Crystals that contain cobalt: bulk modulus, Poisson's ratio and elastic constant C13

All values in this table were calculated with MACE-MPA-0, using MACE 0.3.16. It covers the bulk modulus, Poisson's ratio and elastic constant C13 of 15 crystals that contain cobalt.

| crystal | structure | bulk modulus (GPa) | Poisson's ratio | C13 (GPa) |
|---|---|---|---|---|
| Co3Pd | R-3m | 188.5 | 0.28 | 98 |
| Co2Ni | CdI2 type | 203.5 | 0.28 | 112 |
| CoNi3Pd4 | R3m | 175.8 | 0.32 | 109 |
| Co2Ni3O5 | R-3m | 189.9 | 0.27 | 119 |
| Nb2CoIr | P4/mmm | 225.0 | 0.36 | 174 |
| FeCo6 | R-3m | 169.9 | 0.32 | 85 |
| InCo4Bi | P-6m2 | 119.1 | 0.38 | 50 |
| Ti3NbCo8 | R3m | 195.0 | 0.35 | 142 |
| Fe5CoTe6 | P-3m1 | 53.4 | 0.16 | 33 |
| Al2FeCo4Mo | R-3m | 229.3 | 0.38 | 150 |
| TaCo2Ru | P4/mmm | 251.0 | 0.31 | 192 |
| Al2CoB6 | R-3m | 227.3 | 0.38 | 127 |
| Nb2Co3Pt3 | P-4m2 | 256.9 | 0.31 | 193 |
| MnCo3 | P4/mmm | 155.9 | 0.36 | 139 |
| Co2RhRu | P4/mmm | 231.8 | 0.27 | 179 |

Nb2Co3Pt3 came out with the highest elastic constant C13, 193 GPa. At the other end, Fe5CoTe6 gave 33 GPa. Crystals with a higher elastic constant C13 generally had a higher bulk modulus as well. Against the tendency, MnCo3 shows a higher elastic constant C13 than Co3Pd (139 GPa vs. 98 GPa), while its bulk modulus is lower (155.9 GPa vs. 188.5 GPa). The mean elastic constant C13 was 170 GPa among the 3 crystals that contain niobium and 116 GPa among the rest.